We ran PBEsol calculations in VASP for 17 crystals that contain ruthenium. The table shows the resulting Poisson's ratio, basal-plane Drude plasma energy and elastic constant C11.

| crystal | Poisson's ratio | basal-plane Drude plasma energy (eV) | C11 (GPa) |
|---|---|---|---|
| LaRuC (P4/nmm) | 0.27 | 3.498 | 172 |
| NbAl2Ru3 (P-3m1) | 0.29 | 3.843 | 401 |
| TiAlNiRu (P4mm) | 0.29 | 4.278 | 320 |
| TaAlCoRu (P4mm) | 0.31 | 4.316 | 329 |
| HfPtRuSi2 (I-4m2) | 0.31 | 4.385 | 328 |
| Al3NiRhRu (P4mm) | 0.26 | 4.618 | 320 |
| TiAl2Ru3 (P-3m1) | 0.29 | 4.703 | 381 |
| Ta2NbRu3 (P4/mmm) | 0.35 | 4.879 | 384 |
| TiRu (CsCl type) | 0.29 | 4.995 | 446 |
| CuAgIrRu (P4mm) | 0.29 | 5.462 | 414 |
| TaNb2Ru3 (P4/mmm) | 0.38 | 5.685 | 368 |
| Al3Cu2Ru (P4/mmm) | 0.27 | 6.015 | 245 |
| NbPtRu2 (P4/mmm) | 0.26 | 6.260 | 476 |
| CuPtIrRu (P4mm) | 0.28 | 6.273 | 555 |
| AlRu2Mo3 (P4/mmm) | 0.29 | 6.915 | 490 |
| NiRu2 (P-3m1) | 0.29 | 8.047 | 529 |
| Ru2WMo (P4/mmm) | 0.32 | 9.126 | 543 |

The basal-plane Drude plasma energy tends to follow the elastic constant C11. Higher values of one mostly come with higher values of the other. An example against the trend: NbAl2Ru3 has an elastic constant C11 of 401 GPa, Al3Cu2Ru one of 245 GPa. The basal-plane Drude plasma energy of NbAl2Ru3 is 3.843 eV, which is lower than 6.015 eV for Al3Cu2Ru. CuPtIrRu has the highest elastic constant C11 here (555 GPa). LaRuC has the lowest (172 GPa).

These results say nothing about whether each crystal can actually be made. Some are known only from calculations.